What follows are the calculated net spin moments per atom of 6 crystals of space group P-6m2 that contain sulfur. The method was LDA, and the program was SIESTA. The crystal structures were relaxed beforehand with PBE+D3(BJ). No calculation was needed for the mean atomic mass. The chemical formula fixes it.

| crystal | mean atomic mass (u) | net moment per atom (μB) |
|---|---|---|
| HfVS4 | 59.61 | 0.105 |
| TaReW2S8 | 82.61 | 0.000 |
| VW2MoS8 | 64.25 | 0.000 |
| VW3S8 | 71.58 | 0.000 |
| VMo2SnS8 | 51.50 | 0.040 |
| ZrVS4 | 45.07 | 0.079 |

There is a clear tendency here. The mean atomic mass is usually lower when the net spin moment per atom is larger. HfVS4 and VMo2SnS8 go against this tendency. HfVS4 has the larger net spin moment per atom, 0.105 μB against 0.040 μB. Yet its mean atomic mass is higher, 59.61 u against 51.50 u. Crystals that contain tungsten number 3 here. They have a mean net spin moment per atom of 0.000 μB, while the others have one of 0.075 μB.